**Minimum direct gap and electron affinity across films with (11-20) faces**

Using HSEsol as implemented in VASP, we obtain the minimum direct gap and electron affinity of 12 films with (11-20) faces, shown in the table. The calculations start from structures relaxed with PBEsol.

| crystal | crystal structure | film | minimum direct gap (eV) | electron affinity (eV) |
|---|---|---|---|---|
| ScInN2(11-20) | P3m1 | 3.5 Å | 2.6 | 2.67 |
| MgZnNF(11-20) | P-6m2 | 5.3 Å | 2.6 | 2.89 |
| Ge(11-20) | P6_3/mmc | 8.0 Å, H-capped | 2.3 | 3.06 |
| GaIn2As3(11-20) | P3m1 | 4.2 Å | 2.4 | 3.44 |
| MgZn3O4(11-20) | R3m | 4.8 Å | 3.4 | 3.49 |
| Al2CS(11-20) | R3m | 6.9 Å | 1.9 | 3.52 |
| ZnCdHgTe3(11-20) | P3m1 | 6.7 Å | 2.0 | 3.65 |
| Hg2SeS(11-20) | P3m1 | 4.3 Å | 2.3 | 3.84 |
| Ga2AsP(11-20) | R3m | 7.8 Å | 2.3 | 3.91 |
| AlIn2Sb2As(11-20) | P3m1 | 11.1 Å | 1.3 | 4.03 |
| Hg2TeSe(11-20) | R3m | 9.0 Å | 1.2 | 4.40 |
| Al2InP3(11-20) | P3m1 | 5.9 Å | 1.3 | 4.85 |

In most cases, the crystal with the larger electron affinity has the smaller minimum direct gap. Ga2AsP(11-20) departs from this trend: its electron affinity is larger than that of Al2CS(11-20) (3.91 eV against 3.52 eV), yet its minimum direct gap is larger (2.3 eV against 1.9 eV). MgZn3O4(11-20) and Ge(11-20) form a further counterexample. Although MgZn3O4(11-20) has the larger electron affinity (3.49 eV versus 3.06 eV), it has a larger minimum direct gap, with 3.4 eV against 2.3 eV for Ge(11-20). The largest electron affinity belongs to Al2InP3(11-20), with 4.85 eV. At the other end, the electron affinity of ScInN2(11-20) is smallest, with 2.67 eV. The 3 crystals that contain aluminium have a mean electron affinity of 4.13 eV, and the others one of 3.48 eV. GaIn2As3(11-20) and MgZn3O4(11-20) have nearly the same electron affinity (3.44 eV and 3.49 eV), but their minimum direct gap differs clearly (2.4 eV against 3.4 eV).